## Crystals that contain silicon: longitudinal speed of sound and Debye temperature

The table below lists 19 crystals that contain silicon with their longitudinal speed of sound and Debye temperature, all calculated with SevenNet-0 in SevenNet.

<table>
<tr><th>crystal</th><th>structure</th><th>longitudinal speed of sound (km/s)</th><th>elastic Debye temperature (K)</th></tr>
<tr><td>Mg2SiSnN4</td><td>Pc</td><td>7.6</td><td>598</td></tr>
<tr><td>SiGeSn2O8</td><td>Pmmm</td><td>7.6</td><td>620</td></tr>
<tr><td>Mg2SiSnN4</td><td>P2_1</td><td>7.5</td><td>592</td></tr>
<tr><td>VMoSi4</td><td>C2/m</td><td>7.4</td><td>515</td></tr>
<tr><td>Al2GaInSiO8</td><td>Cm</td><td>7.3</td><td>580</td></tr>
<tr><td>Ga2SiO5</td><td>Pnma</td><td>6.9</td><td>542</td></tr>
<tr><td>TiNiSi</td><td>P-62m</td><td>6.9</td><td>482</td></tr>
<tr><td>Y2SiGeO7</td><td>Cm</td><td>6.8</td><td>475</td></tr>
<tr><td>Mg2SiGeO6</td><td>Cc</td><td>6.8</td><td>552</td></tr>
<tr><td>VMo2Si5Ge</td><td>Cm</td><td>6.7</td><td>452</td></tr>
<tr><td>SrHf2Si6PbO18</td><td>P312</td><td>5.9</td><td>434</td></tr>
<tr><td>TiTaSiC</td><td>R3m</td><td>5.8</td><td>410</td></tr>
<tr><td>CoNiSiGe</td><td>Pmc2_1</td><td>5.5</td><td>349</td></tr>
<tr><td>CoMoSi</td><td>half-Heusler</td><td>5.5</td><td>260</td></tr>
<tr><td>Ni2IrSi6</td><td>P-3m1</td><td>5.3</td><td>166</td></tr>
<tr><td>LiCoIrSi</td><td>F-43m</td><td>5.0</td><td>351</td></tr>
<tr><td>Si5GeSn2</td><td>Cmm2</td><td>5.0</td><td>302</td></tr>
<tr><td>Hf3Pd2Si3</td><td>Cmcm</td><td>4.6</td><td>264</td></tr>
<tr><td>Zn2SiSnAs4</td><td>Ama2</td><td>3.8</td><td>195</td></tr>
</table>

There is a general tendency for the longitudinal speed of sound to be higher in crystals whose Debye temperature is higher. An exception appears with LiCoIrSi and CoMoSi. The longitudinal speed of sound of LiCoIrSi is lower (5.0 km/s, against 5.5 km/s for CoMoSi), even though LiCoIrSi has the higher Debye temperature (351 K, against 260 K). For the Debye temperature, the two extremes are SiGeSn2O8, at 620 K, and Ni2IrSi6, at 166 K.